Table of change in volume per atom, substitution energy and distance to the site's neighbours for point defects in crystals that contain phosphorus

The table below lists change in volume per atom, substitution energy and distance to the site's neighbours for 13 point defects in crystals that contain phosphorus, all calculated with MACE-MPA-0 in MACE 0.3.16.

| crystal | crystal structure | defect | change in volume (%) | substitution energy (eV) | mean distance to neighbours (Å) |
|---|---|---|---|---|---|
| Al6P5N | P31m | C-doped, cell of 36 atoms | −2.91 | 1.43 | 1.9857 |
| AlB2AsP2 | Imm2 | Si-doped, cell of 30 atoms | −0.75 | 0.51 | 2.3344 |
| ZnSnP2 | I-42d | Ni-doped, cell of 32 atoms | −1.74 | 0.29 | 2.2199 |
| Fe4AsP | P4mm | Sn-doped, cell of 24 atoms | 2.92 | 1.25 | 2.6257 |
| AlGa2P3 | Imm2 | Se-doped, cell of 30 atoms | 0.75 | −0.01 | 2.5556 |
| CeOs4P12 | Im-3 | Si-doped, cell of 34 atoms | 0.44 | 0.64 | 2.3827 |
| Al4AsP3 | R3m | Te-doped, cell of 32 atoms | 2.07 | 0.89 | 2.6732 |
| Ga6Sb2AsP3 | C2 | Cd-doped, cell of 36 atoms | 1.02 | 0.55 | 2.6615 |
| Ga4P3N | P-43m | Si-doped, cell of 32 atoms | 3.47 | 0.09 | 2.4324 |
| Al3In3AsP5 | P3m1 | Sn-doped, cell of 48 atoms | −0.15 | 0.46 | 2.5909 |
| Al3In3As5P | P3m1 | Zn-doped, cell of 36 atoms | 0.54 | 0.57 | 2.5239 |
| Nb2AsP | Imm2 | C-doped, cell of 36 atoms | −1.58 | 2.15 | 2.4249 |
| Ca2Be4As3P | Cm | Te-doped, cell of 50 atoms | 1.04 | 0.39 | 2.5573 |

Sorting the table by change in volume per atom does not bring the substitution energies into any clear order. The 3 crystals that contain gallium have a mean substitution energy of 0.21 eV. The others average 0.86 eV.